### Band gap, lattice parameter a and formation energy in a set of crystals of space group P6_422

Here are 10 crystals of space group P6_422. The columns show band gap, lattice parameter a and formation energy. These are calculated values. The method is PBE, and the program is VASP 6.6.1. Keep in mind that PBE usually gives band gaps that are too small compared with measurement.

```
crystal,band gap (eV),a (Å),formation energy (eV/atom)
NbCu2,0.000,4.62,0.2280
VSi2,0.000,4.57,-0.4852
WSi2,0.000,4.62,-0.2690
TaSi2,0.000,4.81,-0.4734
ZnTe,0.270,4.35,-0.3127
CrSi2,0.352,4.41,-0.3567
SnO2,1.818,6.03,-1.2790
BSbO4,1.993,5.17,-1.4833
TiO2,3.281,5.76,-3.0085
SiO2,5.538,5.11,-2.8001
```

NbCu2 has the highest formation energy in the table, at 0.2280 eV/atom. TiO2 has the lowest, at -3.0085 eV/atom. The formation energy tends to go against the band gap. Crystals whose band gap is larger mostly have a formation energy that is lower.

An exception is ZnTe compared with VSi2. Its band gap is larger: 0.270 eV versus 0.000 eV. Its formation energy is higher: -0.3127 eV/atom versus -0.4852 eV/atom. Consider the crystals that contain oxygen. There are 4 of them. On average their formation energy is -2.1427 eV/atom, against -0.2782 eV/atom for the others.